# Crystals of four elements: densities of states near the Fermi level from calculation

Using VASP, the densities of states near the Fermi level of the 6 crystals of four elements collected in this table were computed with LDA. Structural relaxation had been carried out separately with rev-vdW-DF2, prior to the calculations reported here. No calculation is involved in the mean atomic mass, which follows from the composition given by the formula.

```
crystal,mean atomic mass (u),DOS within 0.2 eV of the Fermi level (states/eV per atom)
TiBeTeC (R3m),49,0.69
BeGeTeC (R3m),55,0.53
ZrBeTeC (R3m),60,0.71
BeSnTeC (R3m),67,0.56
NbGe2AsTe5 (P3m1),106,0.52
Pt2Te2SeS (Pm),126,0.33
```

The lowest density of states near the Fermi level is found for Pt2Te2SeS (0.33 states/eV per atom), the highest density of states near the Fermi level for ZrBeTeC (0.71 states/eV per atom). Moving to entries with a higher density of states near the Fermi level, one usually finds that the mean atomic mass is lower. This does not hold for ZrBeTeC compared with TiBeTeC. With a higher density of states near the Fermi level, 0.71 states/eV per atom versus 0.69 states/eV per atom, ZrBeTeC nonetheless has a higher mean atomic mass, 60 u versus 49 u. A similar density of states near the Fermi level does not guarantee a similar mean atomic mass: BeGeTeC and NbGe2AsTe5 have 0.53 states/eV per atom and 0.52 states/eV per atom, respectively, but 55 u and 106 u.